For 9 crystals that contain scandium, the maximum atomic spin moments were calculated with PBE. The calculations were done in VASP. The table shows the results. Unlike the other values, the mean atomic mass is not a result of the calculations. It is taken from the formula.

```
crystal,mean atomic mass (u),max. spin moment of an atom (μB)
Sc2Ga10Co2Os (P4/mbm),73.0,0.00
Gd4Lu3ScO12 (P-1),69.5,6.78
Sc4Mn2Ni2Ge3 (Cmcm),56.8,2.76
ScFe2 (P6_3/mmc),52.2,1.67
Sc4Al6Ni6Ru (Im-3m),46.8,0.00
Sc3CoSi2Ge (Pnma),46.1,0.00
ScTi2BiO6 (R3),44.6,0.86
Sc3InFe2S8 (R-3m),44.1,3.28
Sc2Ni3C6 (Cmmm),30.7,0.00
```

Knowing the mean atomic mass of a crystal in this table does not help much to guess its maximum atomic spin moment.